Band gap, refractive index and formation energy for a set of crystals that contain oxygen

For 8 crystals that contain oxygen I computed band gap, refractive index and formation energy at the LDA level in VASP. The table gives the values.

| crystal | structure | band gap (eV) | long-wavelength refractive index | formation energy (eV/atom) |
|---|---|---|---|---|
| MgSiO3 | R-3 | 6.4 | 1.768 | -3.19 |
| ZrSiO4 | Cmmm | 1.3 | 2.134 | -3.29 |
| MgO | Pm-3n | 2.9 | 1.613 | -2.89 |
| Mg3ZnO4 | P4/mmm | 2.8 | 1.889 | -2.76 |
| K2TaNbO6 | Fm-3m | 1.8 | 2.440 | -3.01 |
| Mg4CdO5 | Immm | 2.4 | 1.916 | -2.70 |
| CaTi2PbO6 | I-42m | 1.8 | 2.741 | -3.12 |
| Zr2SnPbO6 | Pmm2 | 1.5 | 2.533 | -2.81 |

Crystals with a larger band gap mostly have a lower refractive index. This does not hold for CaTi2PbO6 and ZrSiO4. Although CaTi2PbO6 has the larger band gap (1.8 eV against 1.3 eV), its refractive index of 2.741 is higher than that of ZrSiO4, 2.134. The largest value of refractive index in this set, 2.741, is that of CaTi2PbO6. The smallest, 1.613, is that of MgO.